Density, formation energy and volume per atom across crystals that contain tellurium

We now look at 11 crystals that contain tellurium. Their density, formation energy and volume per atom, as given below, come from PBEsol calculations carried out in Quantum ESPRESSO 7.5. The mean atomic mass is simply worked out from the formula, so it is not a result of the calculations.

| crystal | density (g/cm³) | formation energy (eV/atom) | volume per atom (Å³) | mean atomic mass (u) |
|---|---|---|---|---|
| CdHg3Te4 (P-43m) | 7.359 | -0.1823 | 34.54 | 153.07 |
| MgTe (zinc blende) | 3.779 | -0.8211 | 33.38 | 75.95 |
| Hg4Te3Se (R3m) | 7.883 | -0.1295 | 33.29 | 158.02 |
| In5CuTe8 (C2) | 5.942 | -0.2511 | 33.11 | 118.46 |
| MnHgTe2 (Cm) | 6.642 | -0.0258 | 31.92 | 127.68 |
| Au2HgSiTe4 (I-42m) | 7.712 | 0.0075 | 30.49 | 141.63 |
| Hg5TeSe4 (I-4m2) | 7.995 | -0.1716 | 30.04 | 144.64 |
| Zn5Te3Se2 (I-4m2) | 5.627 | -0.4784 | 25.60 | 86.76 |
| TaNbTe4Se4 (P2) | 7.197 | -0.4304 | 25.38 | 110.01 |
| Sc2GeTe2Se2 (Imm2) | 5.385 | -0.9794 | 25.36 | 82.24 |
| CdFeTeS (Pmmm) | 6.585 | 0.0318 | 20.67 | 81.98 |

- Crystals with a higher mean atomic mass mostly have a higher density as well, although this is a tendency rather than a strict rule.
- Compare Zn5Te3Se2 with CdFeTeS. Although the mean atomic mass of Zn5Te3Se2 (86.76 u) is higher than that of CdFeTeS (81.98 u), the density of Zn5Te3Se2 (5.627 g/cm³) is lower than that of CdFeTeS (6.585 g/cm³).
- The atoms of Zn5Te3Se2 are heavier than those of CdFeTeS, yet Zn5Te3Se2 is the less dense crystal. This is because its volume per atom, 25.60 Å³, exceeds that of CdFeTeS, 20.67 Å³, by enough to outweigh the heavier atoms.